# Effective electron mass, Debye temperature, minimum direct gap and elastic constant C12 across crystals that contain aluminium

For 14 crystals that contain aluminium, PBEsol calculations in VASP 6.6.1 yield the effective electron mass, Debye temperature, minimum direct gap and elastic constant C12 shown in the table.

| crystal | electron mass (mₑ) | elastic Debye temperature (K) | minimum direct gap (eV) | C12 (GPa) |
|---|---|---|---|---|
| AlCd2AuTe4 (I-42m) | 0.043 | 171.9 | 0.392 | 41 |
| Al2InSb3 (I-4m2) | 0.053 | 245.8 | 0.768 | 23 |
| Al3GaSb4 (I-42m) | 0.141 | 273.4 | 0.935 | 40 |
| AlIn4P5 (I-4m2) | 0.085 | 322.4 | 0.958 | 32 |
| TaAlPt (half-Heusler) | 0.137 | 331.3 | 0.554 | 147 |
| AlInS3 (P6_3/mmc) | 0.146 | 353.7 | 1.176 | 84 |
| GaAl3As4 (P-43m) | 0.141 | 365.6 | 1.223 | 53 |
| AlInS3 (R-3) | 0.138 | 368.4 | 1.682 | 73 |
| Al4As3P (P-43m) | 0.305 | 409.2 | 1.226 | 57 |
| TaAlPb2O6 (Fm-3m) | 0.261 | 454.3 | 2.617 | 134 |
| MgZnAl4S8 (F-43m) | 0.403 | 465.4 | 2.436 | 73 |
| ScAlO3 (P3m1) | 0.446 | 569.6 | 3.510 | 122 |
| ScAlIn2N4 (R-3m) | 0.485 | 620.8 | 1.764 | 133 |
| MgAl2O4 (spinel) | 0.373 | 824.6 | 5.230 | 154 |

Crystals with a higher elastic constant C12 mostly have a higher Debye temperature as well. One exception is TaAlPt compared with MgZnAl4S8. Its elastic constant C12 is higher (147 GPa against 73 GPa), while its Debye temperature is lower (331.3 K against 465.4 K). Another exception involves AlInS3 (P6_3/mmc) and Al4As3P. AlInS3 (P6_3/mmc) shows the higher elastic constant C12, 84 GPa versus 57 GPa, but its Debye temperature of 353.7 K is lower than the 409.2 K of Al4As3P. MgAl2O4 has the highest elastic constant C12 in the table, at 154 GPa, and Al2InSb3 the lowest, at 23 GPa. Splitting the table, the 3 crystals that contain oxygen give a mean elastic constant C12 of 137 GPa, the remaining ones 69 GPa.